**Crystals that contain selenium: formation energy and band gap**

Here are calculated formation energy and band gap for 20 crystals that contain selenium. The calculations were done with LDA in GPAW 26.7.0.

| crystal | structure | formation energy (eV/atom) | band gap (eV) |
|---|---|---|---|
| K2Se | antifluorite | -1.139 | 2.1 |
| Cs2Rb2WSeO6 | P3 | -1.846 | 2.1 |
| Mg6Te3SeS2 | Cm | -1.109 | 2.0 |
| ZnBeTeSe | R3m | -0.541 | 1.4 |
| NbCu3Se4 | P-43m | -0.485 | 1.3 |
| CsHgSbSe2S | Cmc2_1 | -0.566 | 0.9 |
| MgCdSe2 | R-3m | -0.854 | 0.5 |
| Cd2TeSe | Cm | -0.436 | 0.4 |
| Mo2TeSeS2 | P3m1 | -0.768 | 0.3 |
| Zn5HgSe6 | P3m1 | -0.577 | 0.3 |
| CaAu2Se4 | I4_1/a | -0.605 | 0.2 |
| InSbSe2 | I4/mcm | -0.089 | 0.0 |
| TaNbV2Se8 | C2/m | -0.665 | 0.0 |
| Ga5CuSe8 | F-43m | -0.451 | 0.0 |
| CuSe2 | Pa-3 | -0.112 | 0.0 |
| AgSe | C2/c | -0.017 | 0.0 |
| Hg8Te2Se3S3 | P3m1 | -0.204 | 0.0 |
| SnPbSeS | P4/mmm | -0.513 | 0.0 |
| Ge2SnTeSe2 | I4/mmm | -0.169 | 0.0 |
| Ag2Se | antifluorite | 0.059 | 0.0 |

I see a general tendency for a higher formation energy to go with a smaller band gap. One case against the trend: for Cd2TeSe the formation energy is -0.436 eV/atom and the band gap is 0.4 eV, for TaNbV2Se8 the formation energy is -0.665 eV/atom and the band gap is 0.0 eV. The higher formation energy here comes with the larger band gap. The highest formation energy in the table belongs to Ag2Se (0.059 eV/atom), the lowest to Cs2Rb2WSeO6 (-1.846 eV/atom).

With LDA, the calculated band gaps usually come out smaller than the measured values.